Below are the band gaps of 14 crystals of 5 elements. They were calculated, not measured. The method was RPBE, and the program was Quantum ESPRESSO. The geometries come from a prior relaxation with PBEsol. The column of mean atomic mass was not calculated. It is derived from each formula.

| crystal | mean atomic mass (u) | band gap (eV) |
|---|---|---|
| Rb2LuYMg8Sb8 (C2/m) | 80.2 | 0.348 |
| BaSrHfTiO6 (I-4) | 54.7 | 2.702 |
| Mg2Zn2Te2SeS (Pm) | 68.2 | 1.338 |
| BaSrZrSnO6 (P4/mmm) | 53.1 | 2.152 |
| HfSiGeSnO8 (I-4) | 43.8 | 2.915 |
| SnPb3TeSe2S (Pmm2) | 132.2 | 0.000 |
| KH2BrCl2O (Pc) | 29.7 | 2.570 |
| Zn2Cd2TeSe2S (P3m1) | 84.1 | 0.612 |
| Ge3SnTeSe2S (Pmm2) | 81.8 | 0.000 |
| Hf2Ti4SiGeO16 (I222) | 37.7 | 2.381 |
| BaSrMnWO6 (F-43m) | 56.0 | 0.000 |
| SrZrSnPbO6 (P4/mmm) | 60.1 | 2.175 |
| Li4H4SeSO10 (P1) | 15.1 | 4.517 |
| Zn2CdHgTe2Se2 (Pmm2) | 107.1 | 0.343 |

In most pairs of crystals, the one with the larger band gap has the lower mean atomic mass. Compare Zn2Cd2TeSe2S with BaSrMnWO6. Zn2Cd2TeSe2S has the larger band gap of the two, 0.612 eV against 0.000 eV. Its mean atomic mass is still higher, 84.1 u against 56.0 u. This pair is an exception. Taken together, the 8 crystals that contain oxygen average 2.426 eV in band gap. The remaining crystals average 0.440 eV.